The following table summarises the surface energy and mean nearest-neighbour distance obtained so far for 10 films that contain bromine. Every value comes from a calculation with PET-MAD-S 1.6+D3(BJ), run in UPET.

| crystal | crystal structure | film | surface energy (J/m²) | mean nearest-neighbour distance (Å) |
|---|---|---|---|---|
| Ag3BrCl2(100) | Immm | 6.0 Å | 0.560 | 2.706 |
| Ag2IBr(11-20) | R3m | 4.5 Å | 0.205 | 2.665 |
| Cs2SnBr6(111) | Fm-3m | 18.7 Å | 0.155 | 2.880 |
| K5Br2Cl3(11-20) | R-3m | 4.5 Å | 0.333 | 3.017 |
| NaBr(001) | rock salt | 14.8 Å | 0.270 | 2.924 |
| CsGeBr2Cl(010) | Cm | 12.0 Å | 0.171 | 2.689 |
| CuAgBrCl(11-20) | P3m1 | 7.9 Å | 0.191 | 2.375 |
| LiBr(10-10) | wurtzite | 3.6 Å | 0.240 | 2.425 |
| RbInBr4(010) | P2_1/c | 7.2 Å | 0.102 | 2.687 |
| KBrO3(11-20) | R3m | 5.9 Å | 0.276 | 1.869 |

Of all the entries, Ag3BrCl2(100) shows the highest surface energy, namely 0.560 J/m², and RbInBr4(010) the lowest, namely 0.102 J/m². Within this set, the mean nearest-neighbour distance does not follow the surface energy in any recognisable way.